For 12 crystals with the rutile structure, lattice parameter c and mean nearest-neighbour distance were calculated with PET-OMat-S+D3(BJ) using UPET. The results are listed below.

\begin{tabular}{lrr}
\hline
crystal & c (Å) & mean nearest-neighbour distance (Å) \\
\hline
HfSe2 & 3.7905 & 2.6132 \\
SeI2 & 3.8423 & 2.8102 \\
TeI2 & 4.0465 & 2.9901 \\
TiO2 & 2.9575 & 1.9553 \\
HgF2 & 4.0676 & 2.1217 \\
SiO2 & 2.6822 & 1.7683 \\
Li2S & 3.8479 & 2.2989 \\
ZnF2 & 3.1769 & 2.0448 \\
SnO2 & 3.2298 & 2.0803 \\
SI2 & 3.7028 & 2.6928 \\
Na2S & 4.3517 & 2.6700 \\
GeO2 & 2.8968 & 1.8931 \\
\hline
\end{tabular}

The largest mean nearest-neighbour distance in the table belongs to TeI2 at 2.9901 Å, the smallest to SiO2 at 1.7683 Å. In most pairs of crystals, the one with the larger lattice parameter c also has the larger mean nearest-neighbour distance.

The tendency does not hold for HgF2 and SI2. With lattice parameter c values of 4.0676 Å and 3.7028 Å, the mean nearest-neighbour distance of HgF2 is smaller: 2.1217 Å against 2.6928 Å. The same deviation appears for Na2S and SeI2. With 4.3517 Å against 3.8423 Å, the lattice parameter c of Na2S is larger. Its mean nearest-neighbour distance, 2.6700 Å, is nevertheless smaller than that of SeI2, 2.8102 Å. In the series SiO2 1.7683 Å, GeO2 1.8931 Å, SnO2 2.0803 Å, only one element changes, and mean nearest-neighbour distance increases at every step. With almost equal lattice parameter c (4.0465 Å, 4.0676 Å), TeI2 and HgF2 still differ in mean nearest-neighbour distance, at 2.9901 Å and 2.1217 Å.